Bulk modulus, shear modulus and formation energy across crystals that contain aluminium

The rows hold 13 crystals that contain aluminium. Their bulk modulus, shear modulus and formation energy are calculated values, obtained with SevenNet-l3i5 in SevenNet.

| crystal | structure | bulk modulus (GPa) | shear modulus (GPa) | formation energy (eV/atom) |
|---|---|---|---|---|
| AlRu | CsCl type | 208 | 64.6 | -0.6899 |
| Al2CoRh | P4/mmm | 195 | 71.7 | -0.8636 |
| Sc2AlIn3N6 | Pm | 178 | 77.8 | -0.6323 |
| Al8CuPtRu6 | Pmmm | 177 | 55.1 | -0.7324 |
| Al2Ga2GeO8 | Cm | 158 | 80.1 | -2.2453 |
| Al5CuPt | Cm | 113 | 30.7 | -0.3968 |
| Y2AlFe2Sb | Amm2 | 89 | 39.0 | -0.3844 |
| Al3Ga3As5P | Cm | 65 | 31.6 | -0.4416 |
| AlInAs2 | P-4m2 | 57 | 25.9 | -0.3611 |
| AlGaIn3As5 | Cm | 54 | 25.2 | -0.3058 |
| AlGa2InSb2As2 | Cm | 48 | 21.4 | -0.2366 |
| Al5In2Sb7 | I-4m2 | 42 | 15.4 | -0.1525 |
| Sr4Li4Al3Sn | P3m1 | 23 | 12.9 | -0.1833 |

Crystals with a higher shear modulus tend to have a lower formation energy. One exception is Sc2AlIn3N6. Its shear modulus is higher than that of Al8CuPtRu6, 77.8 GPa against 55.1 GPa. Yet its formation energy is higher, -0.6323 eV/atom against -0.7324 eV/atom. The formation energy ranges from -2.2453 eV/atom for Al2Ga2GeO8 to -0.1525 eV/atom for Al5In2Sb7.